### Formation energy, longitudinal speed of sound, entropy at 298 K and heat capacity at 300 K for a set of crystals of space group I-4m2: calculated values

The table below lists the formation energy, longitudinal speed of sound, entropy at 298 K and heat capacity at 300 K of 12 crystals of space group I-4m2, calculated with PET-OMAD-S in UPET 0.3.1.

```
crystal,formation energy (eV/atom),longitudinal speed of sound (km/s),entropy at 298 K (J/(K·mol of atoms)),isobaric heat capacity at 300 K (J/(K·mol of atoms))
AlIn2Sb3,-0.08,3.81,41,23.83
BeCd2Te2S,-0.42,3.82,37,23.05
AlIn2Sb2P,-0.11,4.09,37,23.34
Al2GaSbAs2,-0.26,4.82,32,22.83
GaIn2P3,-0.25,4.99,31,22.50
Al3SbAs2,-0.30,5.14,30,22.44
Ga3AsP2,-0.37,5.33,29,22.51
Ga2InP3,-0.32,5.24,29,22.30
Al2GaAsN2,-0.59,6.73,19,19.36
AlGa2N3,-0.90,7.88,15,17.14
ScAl2N3,-1.49,8.98,13,16.71
B3PN2,-0.63,13.08,6,11.48
```

Of the crystals in the table, AlIn2Sb3 has the highest formation energy at -0.08 eV/atom, and ScAl2N3 the lowest at -1.49 eV/atom. There is a general tendency for the entropy at 298 K to be higher in crystals with a higher formation energy.

Not every pair follows the trend, however. Al3SbAs2 has a higher formation energy than BeCd2Te2S, with -0.30 eV/atom compared with -0.42 eV/atom, but its entropy at 298 K of 30 J/(K·mol of atoms) is lower than the 37 J/(K·mol of atoms) of BeCd2Te2S. For the 4 crystals that contain nitrogen, the formation energy averages -0.90 eV/atom. The corresponding figure for the other crystals is -0.26 eV/atom.